## The bulk modulus and elastic constant C33 of crystals that contain scandium

In this section we look at 17 crystals that contain scandium, whose bulk modulus and elastic constant C33 were calculated with PET-OMat-S in UPET 0.3.1 and are given in the table below.

| crystal | structure | bulk modulus (GPa) | C33 (GPa) |
|---|---|---|---|
| ScIn2N3 | P-3m1 | 171.68 | 318.9 |
| Sc2V2CoCu | P4/mmm | 104.79 | 151.0 |
| ScGa2N3 | P6_3mc | 148.96 | 273.4 |
| ScGe3B3 | R3m | 87.03 | 220.1 |
| SrScMnFeO6 | R3 | 143.33 | 215.8 |
| ScAgS2 | P3m1 | 68.27 | 108.2 |
| ScAl2InN4 | P-42m | 154.61 | 234.6 |
| ErSc | WC type | 42.83 | 89.1 |
| Sc3GaN4 | R-3m | 197.52 | 394.7 |
| ScAuO2 | R-3m | 127.04 | 331.2 |
| YSc3In4N8 | P3m1 | 120.15 | 137.1 |
| Sc2Ni2SnSe | R3m | 94.05 | 173.5 |
| KScTeS | R3m | 37.82 | 67.0 |
| ScGaN2 | P4/mmm | 190.87 | 312.8 |
| ScAuP | P-62m | 106.24 | 153.8 |
| YSc4N5 | I4/m | 183.37 | 352.9 |
| ScTiN2 | P4/mmm | 226.29 | 457.2 |

We can see a general tendency here: where the bulk modulus is higher, the elastic constant C33 is mostly higher as well. Looking closely, YSc3In4N8 and ScGe3B3 do not fit the pattern. The bulk modulus is 120.15 GPa for YSc3In4N8 and 87.03 GPa for ScGe3B3, while the elastic constant C33 is 137.1 GPa for YSc3In4N8 and 220.1 GPa for ScGe3B3, so the elastic constant C33 of YSc3In4N8 is lower. We see the same kind of departure in ScAl2InN4 and ScAuO2. Of the two, ScAl2InN4 has the higher bulk modulus, with 154.61 GPa against 127.04 GPa for ScAuO2, and yet the elastic constant C33 of ScAl2InN4, 234.6 GPa, is lower than that of ScAuO2, 331.2 GPa. Splitting the table into the 8 crystals that contain nitrogen and those that do not, we find mean values of the bulk modulus of 174.18 GPa and 90.16 GPa respectively.